Using the unnamed code and the r2SCAN method, we computed the shear modulus and elastic constant C12 for 9 crystals of space group P-43m that contain phosphorus, and the table gathers them in one place.

| crystal | shear modulus (GPa) | C12 (GPa) |
|---|---|---|
| B4PN3 | 275 | 137.03 |
| Al4PN3 | 96 | 121.96 |
| Ga4PN3 | 89 | 114.73 |
| In4PN3 | 45 | 94.99 |
| Ga4Sb3P | 38 | 41.02 |
| In4As3P | 30 | 47.22 |
| In4Sb3P | 24 | 36.83 |
| Y3ZnTlP4 | 9 | 31.69 |
| Zn3Sb2P4 | 5 | 49.05 |

The shear modulus ranges from 5 GPa for Zn3Sb2P4 up to 275 GPa for B4PN3. As a rule of thumb, the elastic constant C12 follows the shear modulus here. A crystal whose shear modulus is higher mostly has an elastic constant C12 that is higher. The tendency does not hold everywhere. Compared with Zn3Sb2P4, Ga4Sb3P has a higher shear modulus (38 GPa against 5 GPa) but a lower elastic constant C12 (41.02 GPa against 49.05 GPa). On average, the shear modulus is 126 GPa for the 4 crystals that contain nitrogen and 21 GPa for the remaining ones.